### Computed band gap and mean nearest-neighbour distance of crystals of space group I-4m2 that contain arsenic

The table lists 6 crystals of space group I-4m2 that contain arsenic. For each one it gives the band gap and mean nearest-neighbour distance. All values were calculated with AM05 in VASP.

| crystal | band gap (eV) | mean nearest-neighbour distance (Å) |
|---|---|---|
| In3SbAs2 | 0.000 | 2.69 |
| Ga3AsN2 | 0.000 | 2.07 |
| GeBiAsTe4 | 0.000 | 2.94 |
| AlGa2As3 | 0.859 | 2.46 |
| Al2InAs3 | 1.018 | 2.50 |
| Al3SbAs2 | 1.148 | 2.51 |

The mean nearest-neighbour distance and the band gap show no clear link in this table. GeBiAsTe4 has the largest mean nearest-neighbour distance in the table, at 2.94 Å. Ga3AsN2 has the smallest, at 2.07 Å.